# Density, band gap and mean nearest-neighbour distance of crystals of space group P-3m1

The density, band gap and mean nearest-neighbour distance given below for 14 crystals of space group P-3m1 were obtained from r2SCAN+D3(BJ)-ATM calculations performed with the unnamed code. We note that the mean atomic mass follows from the composition and was not computed.

```json
[
  {"crystal": "LaYO3", "mean atomic mass (u)": 55.2, "density (g/cm³)": 6.15, "band gap (eV)": 4.43, "mean nearest-neighbour distance (Å)": 2.34},
  {"crystal": "K2Al2Sb2O7", "mean atomic mass (u)": 37.5, "density (g/cm³)": 3.69, "band gap (eV)": 3.82, "mean nearest-neighbour distance (Å)": 1.95},
  {"crystal": "ZnH2O2", "mean atomic mass (u)": 19.9, "density (g/cm³)": 4.14, "band gap (eV)": 3.18, "mean nearest-neighbour distance (Å)": 1.19},
  {"crystal": "MgZnO2", "mean atomic mass (u)": 30.4, "density (g/cm³)": 5.36, "band gap (eV)": 2.67, "mean nearest-neighbour distance (Å)": 2.11},
  {"crystal": "CdH2O2", "mean atomic mass (u)": 29.3, "density (g/cm³)": 4.96, "band gap (eV)": 2.31, "mean nearest-neighbour distance (Å)": 1.23},
  {"crystal": "SrCa2As2", "mean atomic mass (u)": 63.5, "density (g/cm³)": 3.50, "band gap (eV)": 1.89, "mean nearest-neighbour distance (Å)": 2.98},
  {"crystal": "AlGaCu2O4", "mean atomic mass (u)": 36.0, "density (g/cm³)": 5.79, "band gap (eV)": 1.75, "mean nearest-neighbour distance (Å)": 1.87},
  {"crystal": "K2PdC2", "mean atomic mass (u)": 41.7, "density (g/cm³)": 2.96, "band gap (eV)": 1.60, "mean nearest-neighbour distance (Å)": 2.09},
  {"crystal": "BaCd2As2", "mean atomic mass (u)": 102.4, "density (g/cm³)": 6.23, "band gap (eV)": 0.76, "mean nearest-neighbour distance (Å)": 2.85},
  {"crystal": "Li3LaBi2", "mean atomic mass (u)": 96.3, "density (g/cm³)": 6.64, "band gap (eV)": 0.38, "mean nearest-neighbour distance (Å)": 2.92},
  {"crystal": "CuPd3Sn4", "mean atomic mass (u)": 107.2, "density (g/cm³)": 9.14, "band gap (eV)": 0.00, "mean nearest-neighbour distance (Å)": 2.69},
  {"crystal": "Hf3SnSe8", "mean atomic mass (u)": 107.2, "density (g/cm³)": 6.87, "band gap (eV)": 0.00, "mean nearest-neighbour distance (Å)": 2.68},
  {"crystal": "Nb3Mo3C2N4", "mean atomic mass (u)": 53.9, "density (g/cm³)": 8.41, "band gap (eV)": 0.00, "mean nearest-neighbour distance (Å)": 2.20},
  {"crystal": "Hf3Mo3C2N4", "mean atomic mass (u)": 75.3, "density (g/cm³)": 11.03, "band gap (eV)": 0.00, "mean nearest-neighbour distance (Å)": 2.24}
]
```

In most cases, a crystal whose mean nearest-neighbour distance is larger also has a mean atomic mass that is higher. SrCa2As2 and Hf3SnSe8 provide a counterexample. The mean nearest-neighbour distance of SrCa2As2 is larger (2.98 Å against 2.68 Å), but the mean atomic mass of SrCa2As2 is lower (63.5 u against 107.2 u).

A comparison of MgZnO2 with K2Al2Sb2O7 gives a further counter-example. Despite its larger mean nearest-neighbour distance (2.11 Å, against 1.95 Å for K2Al2Sb2O7), MgZnO2 shows a mean atomic mass of 30.4 u, which is lower than the value of 37.5 u obtained for K2Al2Sb2O7. The values of mean nearest-neighbour distance span the interval between 1.19 Å, for ZnH2O2, and 2.98 Å, for SrCa2As2.

The calculations say nothing about whether all of these crystals can be made. Some of them have so far been described only on paper.